## Table of calculated volume per atom and elastic constant C11 for crystals that contain tin

The following table summarizes the volume per atom and elastic constant C11 calculated for 15 crystals that contain tin, where every calculation used MACE-MPA-0 in MACE.

```
crystal                    volume per atom (Å³)  C11 (GPa)
Mg4SiSnO8 (F-43m)                        10.807        238
ZnIn2SnO6 (R3)                           12.507        248
InCuSn2O6 (R3)                           12.793        237
Co2NiSn (F-43m)                          13.119        164
Ba2TiSnO6 (Fm-3m)                        13.767        255
SrSnO3 (cubic perovskite)                13.876        274
Ba2FeSnO6 (P4/mmm)                       13.898        213
CdSnO3 (R3m)                             13.918        128
ZrRuSn2O6 (R3m)                          14.101        171
CuAgPdSn (F-43m)                         16.812         92
Mg2CdSnS4 (P4/mmm)                       20.762        101
SnS2 (Fd-3m)                             23.846         66
Ge3Sn5 (P-43m)                           30.427         54
Sn2Pb2Te3Se (P4/mmm)                     32.958         64
Ge3Sn5Pb4 (P3m1)                         34.713         46
```

The highest elastic constant C11 in the table is found for SrSnO3, at 274 GPa, and the lowest for Ge3Sn5Pb4, at 46 GPa. The elastic constant C11 tends to decrease as the volume per atom increases, so that crystals whose volume per atom is larger mostly show a lower elastic constant C11.

Not all pairs follow the trend. For SrSnO3, the volume per atom is larger than for Mg4SiSnO8 (13.876 Å³ against 10.807 Å³), while the elastic constant C11 of SrSnO3 (274 GPa) is higher than that of Mg4SiSnO8 (238 GPa). A further exception concerns Ba2TiSnO6 and InCuSn2O6: although Ba2TiSnO6 has the larger volume per atom (13.767 Å³ against 12.793 Å³), its elastic constant C11 of 255 GPa is higher than the 237 GPa found for InCuSn2O6. Ba2TiSnO6 and CdSnO3 are almost equal in volume per atom, at 13.767 Å³ and 13.918 Å³, but their elastic constants C11 of 255 GPa and 128 GPa are clearly distinct. A mean elastic constant C11 of 220 GPa is found for the 8 crystals that contain oxygen, against 84 GPa for the remaining crystals.

These calculations do not establish that all of the crystals can be made. Some of them exist only on paper.